Here we look at 13 point defects in crystals that contain magnesium. Their maximum gap near the Fermi level, distance to the site's neighbours and change in volume per atom, given in the table, come from calculations with PBEsol carried out in VASP 6.6.1.

| crystal | crystal structure | defect | max. gap near the Fermi level (eV) | mean distance to neighbours (Å) | change in volume (%) |
|---|---|---|---|---|---|
| BaMg2Bi2 | P-3m1 | Sb-doped, cell of 30 atoms | 0.653 | 2.908 | -0.4 |
| MgZn2CdSe4 | Pm | 25% Ga | 0.534 | 2.572 | 2.5 |
| MgSe | wurtzite | 6.25% S | 2.555 | 2.466 | -0.9 |
| MgSiAs2 | I-42d | S-doped, cell of 32 atoms | 0.978 | 2.462 | -0.6 |
| Mg2SiGeN4 | Pc | S-doped, cell of 32 atoms | 3.083 | 2.279 | 5.2 |
| MgAlInO4 | R3m | Pb-doped, cell of 28 atoms | 1.116 | 2.186 | 6.1 |
| MgZnAl4O8 | F-43m | Cd-doped, cell of 28 atoms | 3.046 | 2.181 | 4.3 |
| Mg2PCl | P-6m2 | O-doped, cell of 32 atoms | 1.332 | 2.141 | -2.5 |
| MgZnO2 | P3m1 | In-doped, cell of 36 atoms | 1.409 | 2.104 | 2.5 |
| MgF2 | Pa-3 | 25% Cu | 3.793 | 2.053 | 1.5 |
| Mg3Zn2O5 | C2/m | Al-doped, cell of 30 atoms | 2.474 | 1.976 | 1.0 |
| Mg2GeO4 | spinel | Si-doped, cell of 56 atoms | 3.378 | 1.679 | -0.8 |
| MgSO4 | Pnma | 6.25% N | 4.394 | 1.561 | 1.7 |

Broadly speaking, the crystals with a larger maximum gap near the Fermi level are those with a smaller distance to the site's neighbours, though the link is a tendency rather than a rule. S-doped Mg2SiGeN4 and In-doped MgZnO2 go against this tendency. S-doped Mg2SiGeN4 has the larger maximum gap near the Fermi level (3.083 eV against 1.409 eV), yet its distance to the site's neighbours is larger: 2.279 Å against 2.104 Å. Of all the crystals in the table, MgSO4 with 6.25% N has the largest maximum gap near the Fermi level, 4.394 eV, and MgZn2CdSe4 with 25% Ga the smallest, 0.534 eV.